### Survey of change in volume per atom, distance to the site's neighbours and substitution energy in nitrogen-doped crystals

Each row gives the calculated change in volume per atom, distance to the site's neighbours and substitution energy for one of 9 nitrogen-doped crystals. The calculations used rev-vdW-DF2, run in VASP.

| crystal | crystal structure | defect | change in volume (%) | mean distance to neighbours (Å) | substitution energy (eV) |
|---|---|---|---|---|---|
| PbC2O4 | P-1 | N-doped, cell of 28 atoms | −0.04 | 1.31 | 3.0 |
| TaWS4 | P-3m1 | N-doped, cell of 36 atoms | −0.41 | 2.03 | 1.3 |
| TaMoSe3S | P3m1 | N-doped, cell of 24 atoms | −0.93 | 2.02 | 2.0 |
| CrWSe2S2 | P3m1 | N-doped, cell of 24 atoms | −1.30 | 1.88 | 1.7 |
| Ta2CuS4 | P3m1 | N-doped, cell of 28 atoms | −1.48 | 1.93 | 1.4 |
| W2Se3S | P3m1 | N-doped, cell of 24 atoms | −1.61 | 2.02 | 0.9 |
| Pt3Te2Se2S2 | P3m1 | N-doped, cell of 36 atoms | −1.62 | 2.22 | 3.3 |
| TiMoTe2S2 | P-6m2 | N-doped, cell of 24 atoms | −2.44 | 2.04 | 1.7 |
| PdPtSe3S | P2_1 | N-doped, cell of 24 atoms | −5.46 | 2.05 | 2.6 |

Within this set, the substitution energy does not follow the distance to the site's neighbours in any recognizable way. For the 3 entries that contain tungsten, the mean substitution energy comes to 1.3 eV. For the rest it is 2.3 eV.

Only neutral defects are considered. The pure elements serve as the reservoir for exchanged atoms.